**Point defects in crystals that contain tin compared by distance to the site's neighbours and change in volume per atom**

Listed below are 11 point defects in crystals that contain tin with their distance to the site's neighbours and change in volume per atom, each worked out in MACE with MACE-MPA-0.

```
crystal	crystal structure	defect	mean distance to neighbours (Å)	change in volume (%)
InAg5Sn2	Pmm2	25% Ga	2.984	-2.55
InAu2SnBi2	R3m	12.5% As	2.803	-1.94
Sn3N4	P31c	Ga-doped, cell of 28 atoms	1.946	-1.72
Si3Sn	Fmm2	12.5% Ga	2.474	-1.29
ZnSnP2	I-42d	Ti-doped, cell of 40 atoms	2.396	-0.83
Si5Ge3Sn6	Cm	16.7% Sb	2.785	0.18
HfGeSn2N4	Cm	V-doped, cell of 32 atoms	1.846	0.24
Ti3Sn3N8	P-6	4.17% C	1.921	0.70
SnP	P-3m1	Bi-doped, cell of 36 atoms	2.748	0.92
MoSn3S8	R-3m	6.25% Br	2.905	3.20
CdSnP2	R3m	12.5% Te	2.827	3.59
```

No crystal here goes above the distance to the site's neighbours of InAg5Sn2 with 25% Ga, which is 2.984 Å, or below that of V-doped HfGeSn2N4, which is 1.846 Å. For these crystals, the distance to the site's neighbours and the change in volume per atom appear to vary independently of each other. The mean distance to the site's neighbours is 1.904 Å among the 3 crystals that contain nitrogen, compared with 2.740 Å among the rest.